**Calculated lattice parameter a, transverse speed of sound and lattice thermal conductivity at 300 K of crystals with the zinc-blende structure**

The table lists 9 crystals with the zinc-blende structure with their lattice parameter a, transverse speed of sound and lattice thermal conductivity at 300 K. All values were calculated with PET-OMat-S in UPET.

| crystal | a (Å) | transverse speed of sound (km/s) | lattice thermal conductivity at 300 K (W/(m K)) |
|---|---|---|---|
| ZnSe | 5.74 | 2.34 | 16.0 |
| AlSb | 6.23 | 2.63 | 38.1 |
| HgTe | 6.67 | 1.55 | 1.7 |
| BeSe | 5.18 | 3.56 | 108.3 |
| InSb | 6.63 | 1.74 | 10.9 |
| BP | 4.55 | 7.11 | 409.3 |
| SiGe | 5.60 | 3.74 | 114.8 |
| AlP | 5.51 | 4.54 | 91.4 |
| InBi | 6.86 | 1.19 | 5.2 |

In general, a higher transverse speed of sound goes with a higher lattice thermal conductivity at 300 K. Compare HgTe with InBi. The transverse speed of sound is 1.55 km/s for HgTe and 1.19 km/s for InBi. The lattice thermal conductivity at 300 K is 1.7 W/(m K) for HgTe and 5.2 W/(m K) for InBi, so it is lower for the crystal with the higher transverse speed of sound. At the top of the range in transverse speed of sound is BP, with 7.11 km/s. At the bottom is InBi, with 1.19 km/s.